This entry covers 6 crystals that contain zinc. Their effective electron mass and band gap were calculated with r2SCAN, using VASP. The geometries used here come from an earlier relaxation with PBEsol. The mean atomic mass is given for reference. It follows from the formula alone.

| crystal | structure | electron mass (mₑ) | band gap (eV) | mean atomic mass (u) |
|---|---|---|---|---|
| ZnHgS2 | P3m1 | 0.11 | 0.875 | 82.5 |
| Na2ZnSiO4 | C222_1 | 0.43 | 3.796 | 25.4 |
| Zn2Cd4Se3S3 | P3m1 | 0.14 | 1.241 | 76.1 |
| ZnAlGaSe4 | I-4 | 0.20 | 2.537 | 68.3 |
| Mg2ZnCdS4 | Pm | 0.24 | 2.951 | 44.3 |
| ZnSiO3 | C2/m | 0.35 | 3.500 | 28.3 |

The effective electron mass ranges from 0.11 mₑ for ZnHgS2 to 0.43 mₑ for Na2ZnSiO4. In this table, the ranking by effective electron mass is the ranking by mean atomic mass reversed, in every case.